**Crystals of three elements compared by effective electron mass, Poisson's ratio, Young's modulus and formation energy**

The table below lists the effective electron mass, Poisson's ratio, Young's modulus and formation energy of 9 crystals of three elements, calculated with PBE+D3(BJ) in VASP 6.6.1.

```
crystal,electron mass (mₑ),Poisson's ratio,Young's modulus (GPa),formation energy (eV/atom)
In2SeS (R3m),0.1,0.2696,39.57,-0.525
Au2BrCl (I-4m2),0.2,0.4237,8.70,-0.180
Ge2CO2 (I-4m2),0.3,0.2242,107.55,-0.708
SnPb3I8 (P2/m),0.3,0.2936,16.60,-0.905
Hf3Se5S (P31m),0.4,0.2013,64.93,-1.397
Sc2Te2Se (R3m),0.5,0.2478,53.79,-1.329
Hf3PtS8 (P2/m),0.7,0.2571,55.87,-1.345
ScSbSe3 (R3m),0.8,0.2413,62.84,-0.973
MoAsF (R3m),0.8,0.2663,78.97,-0.817
```

There is a broad tendency for the Poisson's ratio to move opposite to the Young's modulus, so that a higher Young's modulus mostly comes with a lower Poisson's ratio. Compare MoAsF with Sc2Te2Se. The former has the higher Young's modulus, 78.97 GPa against 53.79 GPa, but its Poisson's ratio is higher, 0.2663 against 0.2478. The Young's modulus ranges from 8.70 GPa for Au2BrCl to 107.55 GPa for Ge2CO2.